# Values of change in volume per atom and distance to the site's neighbours for point defects in crystals that contain tantalum

Below are 12 point defects in crystals that contain tantalum with their change in volume per atom and distance to the site's neighbours. All values were calculated with PBE+D3(BJ) using VASP 6.6.1.

| crystal | crystal structure | defect | change in volume (%) | mean distance to neighbours (Å) |
|---|---|---|---|---|
| TaPtSeS3 | P3m1 | As-doped, cell of 24 atoms | -0.71 | 2.47 |
| TaMoSe3S | P3m1 | 8.33% Cl, +1% biaxial strain in the (0001) plane | 0.38 | 2.58 |
| TaWTeS3 | P3m1 | 16.7% N | -4.28 | 2.08 |
| TaW2MoSe8 | Pmm2 | Bi-doped, cell of 24 atoms | 1.52 | 2.90 |
| TaWMo2Se8 | P-6m2 | 16.7% Sb | 2.45 | 2.74 |
| Ta2PdS6 | C2/m | P-doped, cell of 27 atoms | -0.54 | 2.52 |
| TaWTe2Se2 | P3m1 | Sb-doped, cell of 24 atoms | -1.23 | 2.92 |
| TaPt2Se2S4 | P-3m1 | P-doped, cell of 36 atoms | -1.25 | 2.37 |
| TaWSe4 | P-6m2 | P-doped, +0.5% biaxial strain in the (0001) plane, cell of 24 atoms | -2.11 | 2.43 |
| TaSe2 | P6_3/mmc | As-doped, cell of 36 atoms | -0.45 | 2.58 |
| TaTeS | P-6m2 | 25% N | -5.33 | 2.09 |
| Ta3NbSe8 | P-6m2 | 12.5% I | 3.87 | 2.80 |

On the whole, a larger distance to the site's neighbours goes along with a larger change in volume per atom in this table. Compare Sb-doped TaWTe2Se2 with TaMoSe3S with 8.33% Cl. Although the distance to the site's neighbours of Sb-doped TaWTe2Se2 is larger (2.92 Å against 2.58 Å), its change in volume per atom is smaller, at -1.23 % against 0.38 %. On average, the distance to the site's neighbours is 2.64 Å for the 9 crystals that contain selenium and 2.23 Å for the rest.